**Defect formation energy and density of states near the Fermi level computed for point defects in crystals that contain antimony**

Listed below are 13 point defects in crystals that contain antimony with their defect formation energy and density of states near the Fermi level, as calculated with r2SCAN in GPAW 26.7.0.

```
crystal     crystal structure                                                       defect  defect formation energy (eV)  DOS within 0.4 eV of the Fermi level (states/eV per atom)
SrCuSb               P6_3/mmc                                 Sb vacancy, cell of 23 atoms                         3.965                                                       0.24
Hf2GaSb3                P-4m2                          Sb-on-Hf antisite, cell of 24 atoms                         3.591                                                       0.38
Al4Bi2SbP                P3m1                                 Sb vacancy, cell of 31 atoms                         3.412                                                       0.21
BaPtSb                  P-6m2                                 Sb vacancy, cell of 23 atoms                         2.951                                                       0.49
CaGa2Sb2                 R-3m                                 Ca vacancy, cell of 34 atoms                         2.627                                                       0.15
Sb2AsS2                  C2/m                            As interstitial, cell of 31 atoms                         2.456                                                       0.12
Ga2SbAs                  P3m1                            Cu interstitial, cell of 37 atoms                         1.720                                                       0.16
Ga2InSb2As               P3m1           As-on-Ga antisite (next to 4 Sb), cell of 24 atoms                         1.693                                                       0.14
Ga6Bi5Sb                 Pmm2                   Ga vacancy (site 4 of 4), cell of 23 atoms                         1.394                                                       0.34
AlBSb2                    R3m                                 Al vacancy, cell of 27 atoms                         1.168                                                       0.19
Mg14AgSb                P-6m2        Mg vacancy (next to 10 Mg and 2 Sb), cell of 31 atoms                         0.589                                                       0.39
GaInSb2                   R3m                            Li interstitial, cell of 29 atoms                        −0.062                                                       0.17
GeSb2Te4                 R-3m  Ge-on-Te antisite (next to 3 Sb and 3 Te), cell of 28 atoms                        −0.065                                                       0.39
```

The density of states near the Fermi level of a crystal here gave no useful indication of its defect formation energy. No crystal in the table exceeded the Sb vacancy in BaPtSb in density of states near the Fermi level, which came to 0.49 states/eV per atom, and none fell below the As interstitial in Sb2AsS2, at 0.12 states/eV per atom. Divided into the 3 crystals that contain arsenic and the remaining ones, the table gave mean values of density of states near the Fermi level of 0.14 states/eV per atom and 0.29 states/eV per atom. The defects were taken as neutral, and their energies were given for atoms exchanged with the pure elements.